The table below lists the minimum direct gap and electron affinity of 6 films with (111) faces, all calculated with WC in GPAW. Before these calculations, the structures were relaxed with PBEsol, a different method.

| crystal | crystal structure | film | minimum direct gap (eV) | electron affinity (eV) |
|---|---|---|---|---|
| Ge4F(111) | – | 13 Å, H-capped, F at the surface | 0.19 | 6.702 |
| Ge4H(111) | – | 13 Å, H-capped, H at the surface | 0.35 | 3.904 |
| Ge(111) | diamond | 16.4 Å, H-capped | 0.26 | 4.069 |
| Ge4Cl(111) | – | 13 Å, H-capped, Cl at the surface | 0.21 | 5.307 |
| Si(111) | diamond | 9.4 Å, H-capped | 1.83 | 3.591 |
| Ge4Br(111) | – | 13 Å, H-capped, Br at the surface | 0.17 | 4.888 |

The minimum direct gap is largest for Si(111), at 1.83 eV, and smallest for Ge4Br(111), at 0.17 eV. There is a general tendency for the minimum direct gap to be smaller in crystals whose electron affinity is larger, even if not every pair follows it. Ge4F(111) and Ge4Br(111) go against this tendency. Ge4F(111) has the larger electron affinity (6.702 eV against 4.888 eV), yet its minimum direct gap is larger: 0.19 eV against 0.17 eV.